### Results for point defects in crystals that contain arsenic, defect formation energy, maximum shift of a host atom and outward shift of the neighbours

For 18 point defects in crystals that contain arsenic, defect formation energy, maximum shift of a host atom and outward shift of the neighbours were computed with MACE-MPA-0, using MACE, and are collected below.

<table>
<tr><th>crystal</th><th>crystal structure</th><th>defect</th><th>defect formation energy (eV)</th><th>max. shift of a host atom (Å)</th><th>mean outward shift of neighbours (Å)</th></tr>
<tr><td>TaNbAs2</td><td>Imm2</td><td>Ta-on-Nb antisite, −2.4% biaxial strain in the (001) plane, cell of 36 atoms</td><td>0.4</td><td>0.0</td><td>0.000</td></tr>
<tr><td>AlGa4As5</td><td>R3m</td><td>Ga-on-As antisite (site 1 of 5), cell of 30 atoms</td><td>1.3</td><td>0.0</td><td>−0.005</td></tr>
<tr><td>Al2SbAs</td><td>P3m1</td><td>Al-on-As antisite (site 2 of 3), cell of 48 atoms</td><td>2.2</td><td>0.1</td><td>0.061</td></tr>
<tr><td>InPt5As</td><td>P4/mmm</td><td>Pt-on-As antisite, cell of 28 atoms</td><td>1.9</td><td>0.1</td><td>0.073</td></tr>
<tr><td>GaIn3As4</td><td>P-43m</td><td>As-on-Ga antisite, cell of 32 atoms</td><td>1.5</td><td>0.1</td><td>0.085</td></tr>
<tr><td>LaOs4As12</td><td>Im-3</td><td>Os-on-As antisite, cell of 34 atoms</td><td>2.8</td><td>0.1</td><td>−0.053</td></tr>
<tr><td>Ga6Sb3AsP2</td><td>Pm</td><td>As-on-P antisite (site 1 of 2), cell of 24 atoms</td><td>0.1</td><td>0.1</td><td>0.081</td></tr>
<tr><td>Al2Ga4As3P3</td><td>P3m1</td><td>P-on-Al antisite (next to 4 P), cell of 36 atoms</td><td>2.5</td><td>0.1</td><td>−0.047</td></tr>
<tr><td>Ga3In4As7</td><td>C2</td><td>In-on-Ga antisite (site 2 of 2), cell of 28 atoms</td><td>0.2</td><td>0.1</td><td>0.133</td></tr>
<tr><td>Ga4SbAs3</td><td>P-43m</td><td>Ga-on-Sb antisite, cell of 32 atoms</td><td>0.6</td><td>0.2</td><td>−0.160</td></tr>
<tr><td>Al2In3As3P2</td><td>R3m</td><td>Al-on-In antisite (next to 4 As), cell of 30 atoms</td><td>−0.7</td><td>0.2</td><td>−0.146</td></tr>
<tr><td>In4AsP3</td><td>Amm2</td><td>In-on-P antisite (site 2 of 2), cell of 32 atoms</td><td>1.6</td><td>0.2</td><td>0.165</td></tr>
<tr><td>CdHgAsI</td><td>R3m</td><td>Hg vacancy, cell of 27 atoms</td><td>0.8</td><td>0.2</td><td>0.240</td></tr>
<tr><td>W2As3</td><td>C2/m</td><td>As-on-W antisite (6-fold site), cell of 30 atoms</td><td>1.9</td><td>0.3</td><td>0.077</td></tr>
<tr><td>B2AsP</td><td>P-4m2</td><td>As-on-B antisite, cell of 32 atoms</td><td>2.6</td><td>0.3</td><td>0.274</td></tr>
<tr><td>AlInAs2</td><td>Ima2</td><td>Al vacancy (site 2 of 2), cell of 31 atoms</td><td>2.6</td><td>0.4</td><td>−0.218</td></tr>
<tr><td>In3SbAsN</td><td>P3m1</td><td>N vacancy, cell of 23 atoms</td><td>−1.1</td><td>0.9</td><td>0.028</td></tr>
<tr><td>CoAgAs4</td><td>P2_1/c</td><td>Co vacancy, cell of 23 atoms</td><td>1.7</td><td>1.8</td><td>−0.186</td></tr>
</table>

Looking down the defect formation energy column, the values run from −1.1 eV for the N vacancy in In3SbAsN to 2.8 eV for the Os-on-As antisite in LaOs4As12. No clear relation between defect formation energy and outward shift of the neighbours shows up in this table. Among the 4 crystals that contain antimony, the mean defect formation energy comes to 0.5 eV, while the others have a mean of 1.5 eV. Neutral defects throughout, and the energies assume atoms are exchanged with the pure elements.